**Calculated minimum direct gaps of crystals that contain sulfur**

We calculated the minimum direct gaps of 9 crystals that contain sulfur with HSE06@PBE, using GPAW 26.7.0. The results are collected in the table. All structures come from a preceding relaxation carried out with PBE+D3(BJ). The mean atomic mass in the table is not a result of the calculations. It follows directly from the formula.

| crystal | structure | mean atomic mass (u) | minimum direct gap (eV) |
|---|---|---|---|
| As2Se2S | Cm | 67.97 | 1.4 |
| Ga2In2SeS3 | P3m1 | 68.03 | 1.6 |
| AgSO3F | C2/m | 34.49 | 4.6 |
| Mo2SeS3 | Pmm2 | 61.18 | 1.7 |
| Pd3P2S8 | P-3m1 | 49.05 | 2.7 |
| Sn5SeS9 | P3m1 | 64.07 | 1.9 |
| Mo2TeSeS2 | Pm | 77.10 | 1.5 |
| Zr2SeS3 | P-3m1 | 59.60 | 2.1 |
| Al3Se2S | Cm | 45.16 | 2.3 |

The minimum direct gap ranges from 1.4 eV for As2Se2S to 4.6 eV for AgSO3F. There is a tendency for the minimum direct gap to be smaller when the mean atomic mass is higher. One exception is Ga2In2SeS3. Its mean atomic mass is higher than that of As2Se2S (68.03 u against 67.97 u), and still its minimum direct gap, at 1.6 eV, is larger than that of As2Se2S, at 1.4 eV.

It should be remembered that not all of these crystals need be makeable. The calculations do not decide this, and some exist only on paper.